### Calculated ionisation energy, minimum direct gap, layer spacing and interlayer binding energy for sheets that contain selenium

The table below lists ionisation energy, minimum direct gap, layer spacing and interlayer binding energy for 6 sheets that contain selenium, all calculated with PBE+D3(BJ) in Quantum ESPRESSO.

| crystal | form | ionisation energy (eV) | minimum direct gap (eV) | layer spacing (Å) | binding energy of the two layers (J/m²) |
|---|---|---|---|---|---|
| InSe | parallel, Se over Se | 5.734 | 1.27 | 9.093 | 0.188 |
| SnSe2 | parallel, Se over Se | 5.942 | 1.01 | 6.863 | 0.209 |
| GaInSeS | turned 180°, Se over a hollow | 5.776 | 1.14 | 8.015 | 0.296 |
| Bi2TeSe2 | parallel, Se over Bi | 5.543 | 0.87 | 10.077 | 0.342 |
| Bi2Se2S | turned 180°, Se over Bi | 5.628 | 0.62 | 9.541 | 0.365 |
| Bi2Te2Se | parallel, Te over Bi | 5.108 | 0.70 | 10.248 | 0.378 |

If you order the table by ionisation energy, it is ordered by layer spacing in reverse, without exception. Crystals that contain bismuth (3 of them) average 5.426 eV in ionisation energy, compared with 5.817 eV for the remainder. For ionisation energy, the range runs from 5.108 eV for Bi2Te2Se up to 5.942 eV for SnSe2.